## Calculated maximum zone-centre phonon frequency without LO shift, mean nearest-neighbour distance and minimum optical phonon frequency of crystals that contain tellurium

The following table brings together 9 crystals that contain tellurium, with maximum zone-centre phonon frequency without LO shift, mean nearest-neighbour distance and minimum optical phonon frequency for each, as calculated with r2SCAN in the program VASP 6.6.1.

| crystal | structure | max. phonon at Γ, no LO shift (cm⁻¹) | mean nearest-neighbour distance (Å) | min. optical phonon at Γ (cm⁻¹) |
|---|---|---|---|---|
| Be4Te3Se | P-4m2 | 551.63 | 2.3852 | 79.70 |
| FeTe2 | Pnnm | 269.58 | 2.5519 | 116.40 |
| Mg2TeSe | R3m | 303.36 | 2.6309 | 47.86 |
| Mg2TeSe | I-42d | 305.82 | 2.6370 | 67.71 |
| IrSbTe | P2_13 | 208.25 | 2.6667 | 95.13 |
| Cd3TeSe2 | P3m1 | 189.90 | 2.6873 | 27.57 |
| MgTe | wurtzite | 266.43 | 2.7968 | 41.85 |
| Cs2TeI6 | Fm-3m | 156.80 | 3.2346 | 13.16 |
| Rb2Te | antifluorite | 83.23 | 3.7057 | 70.91 |

As a rule, crystals with a higher maximum zone-centre phonon frequency without LO shift here have a smaller mean nearest-neighbour distance, though the pattern is not without exceptions. Not every crystal follows suit. Although Mg2TeSe (I-42d) exceeds FeTe2 in maximum zone-centre phonon frequency without LO shift, with 305.82 cm⁻¹ against 269.58 cm⁻¹, its mean nearest-neighbour distance of 2.6370 Å is larger than that of FeTe2, which is 2.5519 Å. The largest mean nearest-neighbour distance in the table belongs to Rb2Te, at 3.7057 Å, while Be4Te3Se sits at the other end with 2.3852 Å.